**Density of states near the Fermi level, net spin moment per atom and degree of spin polarisation near the Fermi level for crystals that contain iron**

Below are the density of states near the Fermi level, net spin moment per atom and degree of spin polarisation near the Fermi level of 12 crystals that contain iron, as calculated using r2SCAN+rVV10 in VASP 6.6.1. The geometries used here are those obtained from an earlier relaxation with PBE. The mean atomic mass is derived from the formula, not from the calculations.

| crystal | structure | DOS within 0.2 eV of the Fermi level (states/eV per atom) | net moment per atom (μB) | mean atomic mass (u) | degree of spin polarisation (%) |
|---|---|---|---|---|---|
| Fe3Ni2 | C2/m | 0.7 | 2.0 | 57 | 64 |
| FeCo | Cmmm | 0.7 | 2.3 | 57 | 64 |
| Fe2As | P4/nmm | 0.7 | 1.7 | 62 | 35 |
| FePd | P4/mmm | 0.6 | 1.7 | 81 | 60 |
| Fe3N | P6_322 | 0.6 | 1.8 | 45 | 26 |
| Fe2CoNiB2 | Fmm2 | 0.6 | 1.0 | 42 | 57 |
| Fe3NiB4 | Cm | 0.5 | 0.6 | 34 | 40 |
| MnFeO2 | I4_1/amd | 0.5 | 2.2 | 36 | 73 |
| FeCoB2 | Pmn2_1 | 0.4 | 0.3 | 34 | 52 |
| LuFe2B2 | I4/mmm | 0.3 | 0.6 | 62 | 22 |
| LaTiFe2O6 | P3m1 | 0.2 | 0.9 | 39 | 100 |
| FeBC | P6_3mc | 0.2 | 1.0 | 26 | 48 |

On the whole, crystals with a larger net spin moment per atom also have a higher density of states near the Fermi level. This does not hold for every pair. MnFeO2 has the larger net spin moment per atom (2.2 μB against 1.7 μB for Fe2As), yet its density of states near the Fermi level is lower: 0.5 states/eV per atom against 0.7 states/eV per atom. FeCo shows the largest net spin moment per atom in the table, at 2.3 μB, whilst FeCoB2 shows the smallest, at 0.3 μB.